I ran PBEsol calculations in GPAW 26.7.0 for 7 point defects in crystals that contain silicon, and the table collects the resulting density of states near the Fermi level and maximum atomic spin moment.

| crystal | crystal structure | defect | DOS within 0.4 eV of the Fermi level (states/eV per atom) | max. spin moment of an atom (μB) |
|---|---|---|---|---|
| Si5Ge4C | R3m | V-doped, cell of 30 atoms | 0.19 | 1.198 |
| NbSi2C3 | I-4m2 | V-doped, cell of 30 atoms | 0.37 | 0.754 |
| CoRuSi | P-62m | Ni-doped, cell of 27 atoms | 1.12 | 1.347 |
| CaMnSi | P4/nmm | Si-on-Mn antisite, cell of 24 atoms | 0.69 | 1.927 |
| Fe11Si5 | Pm-3m | Ge-doped, cell of 32 atoms | 0.80 | 2.528 |
| Co3Si2SeS | R3m | Co-on-Si antisite (8-fold site), cell of 28 atoms | 0.61 | 1.339 |
| WSi2 | I4/mmm | 25% Cr | 0.56 | 1.657 |

I see a general tendency for the maximum atomic spin moment to be larger when the density of states near the Fermi level is higher. It is a tendency, not a law. The tendency does not hold for Ni-doped CoRuSi compared with the Si-on-Mn antisite in CaMnSi. Although the density of states near the Fermi level of Ni-doped CoRuSi is higher (1.12 states/eV per atom against 0.69 states/eV per atom), its maximum atomic spin moment, 1.347 μB, is smaller than the 1.927 μB of the Si-on-Mn antisite in CaMnSi. Of all the crystals in the table, Ni-doped CoRuSi has the highest density of states near the Fermi level, 1.12 states/eV per atom. The lowest density of states near the Fermi level, 0.19 states/eV per atom, belongs to V-doped Si5Ge4C.